I ran PET-OMat-S calculations in UPET for 12 crystals with the rock-salt structure, and the table gives the resulting elastic constant C12 and Poisson's ratio.

| crystal | C12 (GPa) | Poisson's ratio |
|---|---|---|
| AlAs | 35.82 | 0.272 |
| LiCl | 22.44 | 0.237 |
| HfC | 103.61 | 0.208 |
| AlP | 44.37 | 0.263 |
| CuO | 166.07 | 0.471 |
| ZnSe | 54.34 | 0.316 |
| HfB | 34.92 | 0.238 |
| SnP | 24.36 | 0.242 |
| PbSb | 16.49 | 0.409 |
| HoN | 74.24 | 0.188 |
| AlN | 151.79 | 0.177 |
| NiO | 102.30 | 0.283 |

There was no clear trend between the elastic constant C12 and the Poisson's ratio in this set.